### Defect formation energy, maximum shift of a host atom and gap between filled and empty levels calculated for point defects in crystals that contain silicon

Calculated values of defect formation energy, maximum shift of a host atom and gap between filled and empty levels are given below for 14 point defects in crystals that contain silicon. All were obtained with r2SCAN+D3(BJ)-ATM using the unnamed plane-wave code.

```
crystal        crystal structure                                                                                     defect  defect formation energy (eV)  max. shift of a host atom (Å)  gap between filled and empty levels (eV)
ScInSiGeO7                    P1                                                          Li interstitial, cell of 34 atoms                          0.07                           0.56                                      0.00
Si3GeSn2N8                    Pm                                                  N vacancy (site 3 of 8), cell of 27 atoms                          3.90                           0.15                                      0.00
Si2Ge3SnN8                    Pm                                                  N vacancy (site 4 of 8), cell of 27 atoms                          4.32                           0.39                                      0.00
Si2GeN4                     Imma                                        N vacancy (next to 2 Ge and 2 Si), cell of 27 atoms                          4.57                           0.14                                      0.00
Si2Ge2SnC                   P3m1  Si-on-Ge antisite (3-fold site), −2% biaxial strain in the (0001) plane, cell of 54 atoms                         -0.06                           0.03                                      0.00
MgZnSi2N4                     Pc                                                               Mg vacancy, cell of 31 atoms                          6.81                           0.22                                      0.02
SiGe9                        I-4                                                        Ge-on-Si antisite, cell of 40 atoms                         -0.03                           0.04                                      0.56
SnSiO4                    C222_1                                                               Sn vacancy, cell of 23 atoms                         11.32                           0.77                                      1.02
Zr2HfTiSi4O16                 C2                                                  O vacancy (site 3 of 8), cell of 23 atoms                          6.13                           0.21                                      1.16
GaCuSiSe4                    I-4                                                               Si vacancy, cell of 34 atoms                          2.79                           0.77                                      1.20
SiGe4SnN8                    I-4                                                        Si-on-Ge antisite, cell of 28 atoms                         -2.44                           0.11                                      2.29
MgSiO3                       R3c                                                        Si-on-Mg antisite, cell of 40 atoms                          6.66                           0.21                                      2.87
SiGeSn2O8                     P2                                                        Sn-on-Ge antisite, cell of 48 atoms                          0.53                           0.15                                      3.08
Y2Si2O7                     C2/m                                                  O vacancy (site 2 of 3), cell of 32 atoms                          6.17                           0.29                                      4.62
```

For the 6 crystals that contain oxygen, the gap between filled and empty levels averages 2.12 eV, whereas the remaining crystals average 0.51 eV. Within this set of crystals, the defect formation energy shows no evident dependence on the gap between filled and empty levels.

The energies listed are for neutral defects, the atoms being exchanged with the pure elements.